# Net spin moments per atom of crystals that contain iron

We ran PBEsol calculations in FLEUR on 12 crystals that contain iron, and the table shows the resulting net spin moments per atom. Structure relaxation was done separately with PBE before the calculations shown here. Note on the columns: the mean atomic mass follows from the formula alone and does not depend on the calculations.

| crystal | structure | net moment per atom (μB) | mean atomic mass (u) |
|---|---|---|---|
| MgFeO2 | Pmmm | 0.00 | 28 |
| FeCoB2 | P2_1/m | 0.26 | 34 |
| Fe3OsB4 | Pm | 0.55 | 50 |
| FeNi2Cu | P2/m | 0.98 | 59 |
| MnFeCoNi9 | P4mm | 1.12 | 58 |
| CrFe2Ni | P4mm | 1.15 | 56 |
| FePb | P2_13 | 1.23 | 132 |
| FeNi2 | Cmmm | 1.35 | 58 |
| Fe5Pt2Ru | Cmmm | 1.61 | 96 |
| Fe5NiRh4 | P4/m | 2.02 | 75 |
| Fe4Pd | I4/mmm | 2.23 | 66 |
| Fe4Pd | R-3m | 2.24 | 66 |

On the whole, the mean atomic mass follows the net spin moment per atom: where the net spin moment per atom is larger, the mean atomic mass tends to be higher too. One exception to this is Fe4Pd (I4/mmm), which has a larger net spin moment per atom than FePb (2.23 μB against 1.23 μB), yet its mean atomic mass of 66 u is lower than the 132 u of FePb. Fe4Pd (R-3m) and Fe5Pt2Ru also go against the tendency. The net spin moment per atom of Fe4Pd (R-3m) is larger at 2.24 μB, compared with 1.61 μB for Fe5Pt2Ru, but its mean atomic mass is lower, 66 u against 96 u. Of all the crystals in the table, Fe4Pd (R-3m) has the largest net spin moment per atom at 2.24 μB, while MgFeO2 has the smallest at 0.00 μB.